Crystals of four elements: Debye temperature and mean nearest-neighbour distance

Listed below are 17 crystals of four elements together with their Debye temperature and mean nearest-neighbour distance. All values were calculated with PBE using VASP 6.6.1.

| crystal | elastic Debye temperature (K) | mean nearest-neighbour distance (Å) |
|---|---|---|
| Mg2SiGeO6 (R3) | 772.77 | 1.87 |
| MgZn2HgO4 (P3m1) | 300.33 | 2.02 |
| Sc2AlBiO6 (R3) | 485.16 | 2.02 |
| Zr4Co4Sb3P (P-43m) | 402.03 | 2.58 |
| Al2GaInN4 (Pm) | 617.70 | 1.94 |
| Ga2InSbAs2 (P3m1) | 256.92 | 2.57 |
| AlGa2InSb4 (Cm) | 234.13 | 2.71 |
| K2NbSbO6 (Fm-3m) | 668.67 | 2.17 |
| AlGaSbP (Pmm2) | 335.80 | 2.49 |
| SrHf2SnO6 (P4/mmm) | 466.22 | 2.24 |
| Al3InP2N2 (Pm) | 517.57 | 2.05 |
| MgZnGe2O6 (R3) | 570.44 | 1.92 |
| Cs2GaAgF6 (Fm-3m) | 181.63 | 2.26 |
| AlGa4InAs6 (C222) | 312.24 | 2.50 |
| Li8SiGeO8 (Amm2) | 681.96 | 1.82 |
| Ca6BiSbN2 (Fm-3m) | 384.81 | 2.65 |
| AlGaCu2O4 (C2/m) | 526.75 | 1.90 |

The Debye temperature of Mg2SiGeO6, 772.77 K, is the highest value in the table. At the other end, 181.63 K is obtained for Cs2GaAgF6. In general, the Debye temperature is lower where the mean nearest-neighbour distance is larger. Ca6BiSbN2 and Cs2GaAgF6 go against this. Although the mean nearest-neighbour distance of Ca6BiSbN2 (2.65 Å) is larger than that of Cs2GaAgF6 (2.26 Å), a higher Debye temperature is obtained for Ca6BiSbN2: 384.81 K against 181.63 K. Another exception is given by Zr4Co4Sb3P and MgZn2HgO4. The larger mean nearest-neighbour distance is found for Zr4Co4Sb3P (2.58 Å against 2.02 Å), but its Debye temperature of 402.03 K is higher than the 300.33 K of MgZn2HgO4. The 3 crystals that contain germanium have a mean Debye temperature of 675.06 K, the others one of 406.43 K. For SrHf2SnO6 and Cs2GaAgF6, almost equal values of mean nearest-neighbour distance are found, 2.24 Å and 2.26 Å, while the Debye temperature differs clearly: 466.22 K against 181.63 K.